**Calculated distance to the site's neighbours, change in volume per atom and gap between filled and empty levels for point defects in crystals that contain silicon**

The table below lists distance to the site's neighbours, change in volume per atom and gap between filled and empty levels for 7 point defects in crystals that contain silicon, calculated with HSE06 in the unnamed plane-wave code.

| crystal | crystal structure | defect | mean distance to neighbours (Å) | change in volume (%) | gap between filled and empty levels (eV) |
|---|---|---|---|---|---|
| HfSiO4 | I4_1/amd | Pd-doped, cell of 48 atoms | 1.86 | 1.9 | 2.8 |
| SiN2 | Pa-3 | Se-doped, cell of 48 atoms | 2.05 | 2.6 | 3.2 |
| SiC | R3m | 3.57% Sn | 2.07 | 1.7 | 2.6 |
| SiB3 | Imma | Sn-doped, cell of 32 atoms | 2.17 | 2.5 | 1.7 |
| CdSiP2 | I-42d | Ni-doped, cell of 40 atoms | 2.30 | −2.2 | 1.1 |
| BaCuSi2P3 | P2_1/m | Al-doped, cell of 28 atoms | 2.39 | 0.3 | 0.0 |
| ZnAg2SiTe4 | I-4 | Ga-doped, cell of 40 atoms | 2.63 | 0.1 | 0.0 |

Gap between filled and empty levels generally runs against distance to the site's neighbours: crystals whose distance to the site's neighbours is larger mostly have a smaller gap between filled and empty levels. The tendency does not hold for Se-doped SiN2 and Pd-doped HfSiO4. With distance to the site's neighbours values of 2.05 Å and 1.86 Å, the gap between filled and empty levels of Se-doped SiN2 is larger: 3.2 eV against 2.8 eV.